## Point defects in crystals that contain ruthenium compared by change in volume per atom, substitution energy and distance to the site's neighbours

For 6 point defects in crystals that contain ruthenium we have calculated the change in volume per atom, substitution energy and distance to the site's neighbours with PBE, using CP2K, and the results are collected in the following table.

| crystal | crystal structure | defect | change in volume (%) | substitution energy (eV) | mean distance to neighbours (Å) |
|---|---|---|---|---|---|
| RuO2 | P4_2/mnm | W-doped, cell of 24 atoms | 1.2 | −3.44 | 1.937 |
| RuAs2 | Pnnm | Se-doped, cell of 24 atoms | 0.5 | 0.24 | 2.520 |
| RuBiO3 | R3c | Cd-doped, cell of 30 atoms | −0.6 | −0.39 | 2.531 |
| PdRuSi4 | R-3m | Ge-doped, cell of 24 atoms | 1.0 | 0.39 | 2.739 |
| Al2Ru | Fddd | Cd-doped, cell of 24 atoms | 2.1 | 2.45 | 2.740 |
| RuTe2 | Pa-3 | I-doped, cell of 24 atoms | 0.3 | 0.80 | 2.818 |

Of the crystals in the table, Cd-doped Al2Ru has the highest substitution energy, 2.45 eV, and W-doped RuO2 the lowest, −3.44 eV. We can see a general tendency here: where the substitution energy is higher, the distance to the site's neighbours is mostly larger as well. Looking closely, Se-doped RuAs2 and Cd-doped RuBiO3 do not fit the pattern. The substitution energy is 0.24 eV for Se-doped RuAs2 and −0.39 eV for Cd-doped RuBiO3, while the distance to the site's neighbours is 2.520 Å for Se-doped RuAs2 and 2.531 Å for Cd-doped RuBiO3, so the distance to the site's neighbours of Se-doped RuAs2 is smaller. The defects considered here are neutral, and their energies refer to atoms exchanged with the pure elements.